# Surface energy, electron affinity and ionisation energy for a set of films that contain palladium

For 9 films that contain palladium, the surface energy, electron affinity and ionisation energy were calculated with PBEsol. The calculations were run in VASP, and the results are collected in the table below.

| crystal | crystal structure | film | surface energy (J/m²) | electron affinity (eV) | ionisation energy (eV) |
|---|---|---|---|---|---|
| PdSeS(010) | P2_1/c | 5.8 Å | 0.4 | 4.66 | 5.2 |
| PdS2(010) | Pbca | 5.6 Å | 0.4 | 4.86 | 5.5 |
| PdSe2(110) | Pa-3 | 4.5 Å | 0.5 | 5.00 | 5.1 |
| K2PdO2(010) | Immm | 10.5 Å | 0.6 | 1.90 | 2.0 |
| PdPtSe4(010) | P2_1/c | 8.9 Å | 0.6 | 4.48 | 4.8 |
| PdSbSe(001) | P2_13 | 6.3 Å | 0.6 | 4.74 | 4.8 |
| PdF4(100) | I4_1md | 13.2 Å | 0.6 | 8.74 | 8.8 |
| Li2PdO2(010) | Immm | 5.7 Å | 0.7 | 3.07 | 4.1 |
| PdPtSe2S2(001) | P2_1/c | 11.2 Å | 0.7 | 4.85 | 5.1 |

The electron affinity ranges from 1.90 eV for K2PdO2(010) to 8.74 eV for PdF4(100). The electron affinity and the ionisation energy tend to increase together. The tendency does not hold for PdSe2(110) and PdSeS(010): PdSe2(110) has the larger electron affinity, 5.00 eV against 4.66 eV, but a lower ionisation energy, 5.1 eV against 5.2 eV.